## Calculated band gap and longitudinal speed of sound of crystals of three elements

The following table gives the band gap and longitudinal speed of sound of 15 crystals of three elements. Every value in it was calculated with PBEsol in Quantum ESPRESSO 7.5.

```
crystal      structure  band gap (eV)  longitudinal speed of sound (km/s)
YTaO4         I4_1/amd           4.39                               5.521
Li8SeO3          Pm-3m           2.67                               6.543
Be2TeS           P-4m2           1.42                               5.886
Cs3KH4           Pm-3m           1.35                               2.605
Zn3CdSe4         P-4m2           0.92                               4.137
Sc3AlN4           Imm2           0.80                               8.649
YIn2N3            Immm           0.48                               6.279
AlIn2As3          P3m1           0.15                               4.471
Ta2AsP              Pc           0.00                               5.500
MgPb3Se4         Pm-3m           0.00                               3.608
La3AlP           Pm-3m           0.00                               4.374
BAsC2             Pmm2           0.00                              10.087
ScRhSe    half-Heusler           0.00                               5.104
TaNbC2           P-3m1           0.00                               7.053
TaVN2            P-6m2           0.00                               7.828
```

In this set, the band gap and the longitudinal speed of sound appear to vary independently of each other.